Here are 6 point defects in crystals that contain arsenic with their substitution energy, change in volume per atom and distance to the site's neighbours. These values come from r2SCAN+SOC calculations run in the unnamed code.

```
crystal     crystal structure                      defect  substitution energy (eV)  change in volume (%)  mean distance to neighbours (Å)
InAs                rock salt  Se-doped, cell of 32 atoms                    −1.234                 0.368                           2.8882
BaCu6As2               P4/mmm   P-doped, cell of 36 atoms                    −0.169                −0.670                           2.3428
InMo6As                  Pm-3  Hg-doped, cell of 32 atoms                     0.611                −0.084                           2.8154
ZnSnAs2                 I-42d  Pb-doped, cell of 32 atoms                     0.632                 0.610                           2.6972
In2CuAsSe2              I-4m2  Br-doped, cell of 30 atoms                     0.736                 2.479                           2.9088
Zn2Si2As3P                 C2  Ge-doped, cell of 32 atoms                     1.651                 0.951                           2.3961
```

On the whole, change in volume per atom and substitution energy rise together here. Where the change in volume per atom is larger, the substitution energy is usually higher as well. Compare Se-doped InAs with P-doped BaCu6As2. Although Se-doped InAs has the larger change in volume per atom, 0.368 % against −0.670 %, its substitution energy of −1.234 eV is lower than that of P-doped BaCu6As2, −0.169 eV. The highest substitution energy in the table belongs to Ge-doped Zn2Si2As3P (1.651 eV). The lowest belongs to Se-doped InAs (−1.234 eV).

All defects here are neutral. Their energies refer to atoms exchanged with the pure elements.